**Crystals of space group P2_13, calculated lattice parameter a and density**

For 6 crystals of space group P2_13, lattice parameter a and density were calculated with AM05 using VASP and are tabulated below.

```
crystal  a (Å)  density (g/cm³)
NiSi      4.46              6.5
CoSi      4.38              6.9
CoGe      4.57              9.2
PdSi      4.81              8.0
FeSi      4.40              6.6
PtSi      4.88             12.7
```

Lattice parameter a and density tend to rise together. The trend does not hold for NiSi and CoSi. NiSi has the larger lattice parameter a, 4.46 Å against 4.38 Å, but its density is lower, 6.5 g/cm³ against 6.9 g/cm³. With only one element changing down its group, the lattice parameter a increases throughout: NiSi 4.46 Å, PdSi 4.81 Å, PtSi 4.88 Å. PtSi has the largest lattice parameter a (4.88 Å), CoSi the smallest lattice parameter a (4.38 Å).